Summary of mean nearest-neighbour distance, band gap and density for crystals of space group R3 that contain carbon

The following table contains calculated values of the mean nearest-neighbour distance, band gap and density for 11 crystals of space group R3 that contain carbon. The calculations were performed in VASP with r2SCAN. It should be kept in mind that the mean atomic mass follows from the composition and was not calculated.

```
crystal	mean nearest-neighbour distance (Å)	band gap (eV)	mean atomic mass (u)	density (g/cm³)
Si5Ge2SnC4	2.0123	0.82	38	4.36
Si5SnC6	1.9043	2.74	28	4.10
Zr6CN3	2.2744	0.00	60	6.79
NbV3W2C3	2.0598	0.00	72	10.07
Si5Ge2PbC4	2.0228	0.33	45	5.10
Ge7C5	1.8595	0.67	47	5.74
ZrSi5Ge2C4	2.0043	0.77	35	4.19
Si6GeC	2.1336	0.00	32	3.27
Ru4SiC3	2.0118	0.00	59	8.18
Si7C	2.0914	0.00	26	2.73
Nb2V3WC3	2.0741	0.00	62	8.45
```

The data indicate that density and mean atomic mass tend to increase together. A higher density is mostly accompanied by a higher mean atomic mass. The tendency is not followed by Si5SnC6 and Si6GeC. Here Si5SnC6 has the higher density, 4.10 g/cm³ compared with 3.27 g/cm³, while its mean atomic mass of 28 u is lower than the value of 32 u for Si6GeC. Density is mean atomic mass over volume per atom, so Si6GeC can be less dense than Si5SnC6 while having heavier atoms. Its volume per atom of 16.07 Å³, against 11.16 Å³ for Si5SnC6, explains the difference. For the 7 crystals in the table that contain silicon, the mean density amounts to 4.56 g/cm³. The remaining crystals average 7.76 g/cm³.